## Calculated density, mean nearest-neighbour distance and formation energy for crystals of four elements

The density, mean nearest-neighbour distance and formation energy of 11 crystals of four elements follow. They were calculated with UPET, using PET-OMat-S. The mean atomic mass is not a calculated result. It follows from the formula.

```json
[
  {"crystal": "CaMgCuS3", "structure": "P-62m", "density (g/cm³)": 2.96, "mean nearest-neighbour distance (Å)": 2.3938, "formation energy (eV/atom)": -1.04, "mean atomic mass (u)": 37.4},
  {"crystal": "Cs2LiVS4", "structure": "Fddd", "density (g/cm³)": 2.91, "mean nearest-neighbour distance (Å)": 2.5605, "formation energy (eV/atom)": -1.24, "mean atomic mass (u)": 56.5},
  {"crystal": "Pt2Ir2WMo3", "structure": "Pmm2", "density (g/cm³)": 17.04, "mean nearest-neighbour distance (Å)": 2.7451, "formation energy (eV/atom)": -0.33, "mean atomic mass (u)": 155.8},
  {"crystal": "WMoSi3Ge", "structure": "P4mm", "density (g/cm³)": 8.60, "mean nearest-neighbour distance (Å)": 2.6165, "formation energy (eV/atom)": -0.29, "mean atomic mass (u)": 72.8},
  {"crystal": "Pb6TeSe3S2", "structure": "P2", "density (g/cm³)": 7.65, "mean nearest-neighbour distance (Å)": 2.9881, "formation energy (eV/atom)": -0.52, "mean atomic mass (u)": 139.3},
  {"crystal": "AlInCu2Au2", "structure": "P-6m2", "density (g/cm³)": 11.43, "mean nearest-neighbour distance (Å)": 2.6253, "formation energy (eV/atom)": -0.08, "mean atomic mass (u)": 110.5},
  {"crystal": "Hf2MnAl2Mo", "structure": "Amm2", "density (g/cm³)": 9.32, "mean nearest-neighbour distance (Å)": 2.6889, "formation energy (eV/atom)": -0.34, "mean atomic mass (u)": 93.6},
  {"crystal": "TiMoSi2Ge2", "structure": "F222", "density (g/cm³)": 6.48, "mean nearest-neighbour distance (Å)": 2.5602, "formation energy (eV/atom)": -0.38, "mean atomic mass (u)": 57.5},
  {"crystal": "TiNb5Cr2C4", "structure": "Pm", "density (g/cm³)": 7.06, "mean nearest-neighbour distance (Å)": 2.1123, "formation energy (eV/atom)": -0.40, "mean atomic mass (u)": 55.4},
  {"crystal": "Ta2Nb2WC5", "structure": "R-3m", "density (g/cm³)": 11.78, "mean nearest-neighbour distance (Å)": 2.2165, "formation energy (eV/atom)": -0.42, "mean atomic mass (u)": 79.2},
  {"crystal": "ZrAg2PbS4", "structure": "C2/m", "density (g/cm³)": 5.69, "mean nearest-neighbour distance (Å)": 2.6659, "formation energy (eV/atom)": -0.69, "mean atomic mass (u)": 80.3}
]
```

The density and the formation energy tend to rise together. A higher density usually comes with a higher formation energy. Not every pair fits. For Ta2Nb2WC5 the density is 11.78 g/cm³ and the formation energy is −0.42 eV/atom. For WMoSi3Ge they are 8.60 g/cm³ and −0.29 eV/atom. The formation energy of Ta2Nb2WC5 is lower, although its density is higher.